Crystals of space group P4/mmm and their calculated c-axis phonon-limited resistivity at 300 K, c-axis Drude plasma energy and Debye temperature

We take 9 crystals of space group P4/mmm and compare their c-axis phonon-limited resistivity at 300 K, c-axis Drude plasma energy and Debye temperature, calculated with r2SCAN using the unnamed code. The formula alone gives the mean atomic mass. It does not depend on the calculations.

<table>
<tr><th>crystal</th><th>c-axis phonon-limited resistivity at 300 K (μΩ cm)</th><th>mean atomic mass (u)</th><th>c-axis Drude plasma energy (eV)</th><th>elastic Debye temperature (K)</th></tr>
<tr><td>TaW2Mo</td><td>4</td><td>161</td><td>6.9</td><td>361.2</td></tr>
<tr><td>TiAlW2</td><td>9</td><td>111</td><td>6.8</td><td>366.5</td></tr>
<tr><td>NiW</td><td>19</td><td>121</td><td>5.2</td><td>372.8</td></tr>
<tr><td>ZrTaAl2</td><td>18</td><td>82</td><td>5.3</td><td>386.4</td></tr>
<tr><td>NiCu</td><td>4</td><td>61</td><td>5.5</td><td>411.7</td></tr>
<tr><td>Ti2RuMo</td><td>13</td><td>73</td><td>6.2</td><td>423.8</td></tr>
<tr><td>TiAl2Ag</td><td>29</td><td>52</td><td>5.2</td><td>459.2</td></tr>
<tr><td>Ti2AlCu</td><td>48</td><td>47</td><td>3.1</td><td>466.4</td></tr>
<tr><td>HfTiC2</td><td>17</td><td>63</td><td>3.8</td><td>666.4</td></tr>
</table>

The highest Debye temperature belongs to HfTiC2, at 666.4 K, and the lowest Debye temperature to TaW2Mo, at 361.2 K. On the whole, the crystals with a higher Debye temperature are the ones with a lower mean atomic mass. Compare HfTiC2 and TiAl2Ag. The Debye temperature of HfTiC2 is higher (666.4 K against 459.2 K), but its mean atomic mass is higher (63 u against 52 u). TaW2Mo and TiAlW2 match in Debye temperature, 361.2 K to 366.5 K, yet differ clearly in mean atomic mass, 161 u to 111 u.